# Point defects in crystals that contain barium and their maximum shift of a host atom and density of states near the Fermi level

The following table gives the maximum shift of a host atom and density of states near the Fermi level of 10 point defects in crystals that contain barium, as calculated with PBE in Quantum ESPRESSO.

```
crystal	crystal structure	defect	max. shift of a host atom (Å)	DOS within 0.4 eV of the Fermi level (states/eV per atom)
BaIn4Si3	P4/mmm	Si vacancy (5-fold site), cell of 31 atoms	0.165	0.5
BaHg	CsCl type	Hg vacancy, cell of 31 atoms	0.043	0.8
Ba3Ti2TaO9	P4/mmm	O vacancy (site 4 of 4), cell of 29 atoms	0.189	0.3
BaAlGe	P-6m2	Ge vacancy, cell of 23 atoms	0.124	0.6
Ba3C	P6_3/mcm	H interstitial, cell of 25 atoms	0.156	0.9
BaSrNb2O6	P4/mmm	Ba-on-Nb antisite, cell of 30 atoms	0.938	0.2
BaCd2Sb2	P-3m1	Sb vacancy, cell of 29 atoms	0.681	0.1
BaAlCdSi2	P3m1	Cd vacancy, cell of 29 atoms	1.190	0.4
BaTi2As2O	P4/mmm	Ti-on-As antisite, cell of 24 atoms	0.226	0.8
Ba2CuSeO2	P4/mmm	Ba interstitial, cell of 25 atoms	2.794	0.1
```

- In most cases, a higher density of states near the Fermi level was accompanied by a smaller maximum shift of a host atom.
- This did not hold for the Cd vacancy in BaAlCdSi2 and the Sb vacancy in BaCd2Sb2. The density of states near the Fermi level of the Cd vacancy in BaAlCdSi2, 0.4 states/eV per atom, exceeded that of the Sb vacancy in BaCd2Sb2, 0.1 states/eV per atom, but the maximum shift of a host atom of the Cd vacancy in BaAlCdSi2 was larger, at 1.190 Å against 0.681 Å.
- The largest maximum shift of a host atom in the table was found for the Ba interstitial in Ba2CuSeO2 (2.794 Å), the smallest for the Hg vacancy in BaHg (0.043 Å).